The longitudinal speed of sound, elastic constant C13 and density of states near the Fermi level of 8 crystals of three elements were determined by PBEsol calculations in VASP and are presented below.

```
crystal,structure,longitudinal speed of sound (km/s),C13 (GPa),DOS within 0.2 eV of the Fermi level (states/eV per atom)
Al5Ni4Pt,P4/mmm,5.942,162.26,0.413
LaAl3Pd2,P6/mmm,5.409,83.00,0.468
GaAlSb2,R-3m,3.819,61.07,0.538
V2CrFe,P4/mmm,7.075,132.56,0.637
Fe6CoPt,P4/mmm,5.691,187.79,0.638
Nb3AlCu2,P4/mmm,5.760,128.83,0.652
BaMgGa,P4/nmm,3.303,18.11,0.769
Hf2Al3Rh,R-3m,5.475,96.68,0.793
```

Crystals with a higher elastic constant C13 tend to have a higher longitudinal speed of sound. A counterexample is given by Fe6CoPt and V2CrFe. With an elastic constant C13 of 187.79 GPa, Fe6CoPt exceeds V2CrFe (132.56 GPa) in this respect, but its longitudinal speed of sound, 5.691 km/s, is lower than the 7.075 km/s found for V2CrFe. Of all entries, V2CrFe shows the highest longitudinal speed of sound, 7.075 km/s, whereas the longitudinal speed of sound of BaMgGa, 3.303 km/s, is the lowest.